# Computed band gap, transverse speed of sound and elastic constant C11 of crystals of space group P-3m1

Listed below are the band gap, transverse speed of sound and elastic constant C11 of 12 crystals of space group P-3m1. The values were calculated with VASP 6.6.1 at the PBEsol level.

| crystal | band gap (eV) | transverse speed of sound (km/s) | C11 (GPa) |
|---|---|---|---|
| Li6NCl3 | 2.1 | 3.800 | 83.23 |
| NbAl2Ru3 | 0.0 | 3.604 | 401.24 |
| VMoC2 | 0.0 | 5.250 | 521.23 |
| Y2AlN3 | 0.4 | 4.182 | 320.05 |
| SiSn5 | 0.0 | 2.074 | 78.61 |
| HfTa2C3 | 0.0 | 4.013 | 598.08 |
| HfTi2N3 | 0.0 | 4.603 | 516.79 |
| SiGe5 | 0.2 | 3.280 | 149.54 |
| In3Ir2 | 0.0 | 2.081 | 220.62 |
| HfTi2CN2 | 0.0 | 4.721 | 504.98 |
| MgPb2S3 | 0.3 | 2.250 | 99.97 |
| Ti3CN2 | 0.0 | 6.182 | 553.30 |

With 6.182 km/s, the transverse speed of sound of Ti3CN2 is the highest in the set. The lowest transverse speed of sound, 2.074 km/s, is calculated for SiSn5. A higher transverse speed of sound is generally accompanied by a higher elastic constant C11, although the trend is not strict.

An exception is provided by Li6NCl3 and In3Ir2: Li6NCl3 has the higher transverse speed of sound (3.800 km/s against 2.081 km/s), yet its elastic constant C11 is lower (83.23 GPa against 220.62 GPa). The 4 crystals that contain carbon show a mean transverse speed of sound of 5.042 km/s, compared with 3.234 km/s for the remaining ones.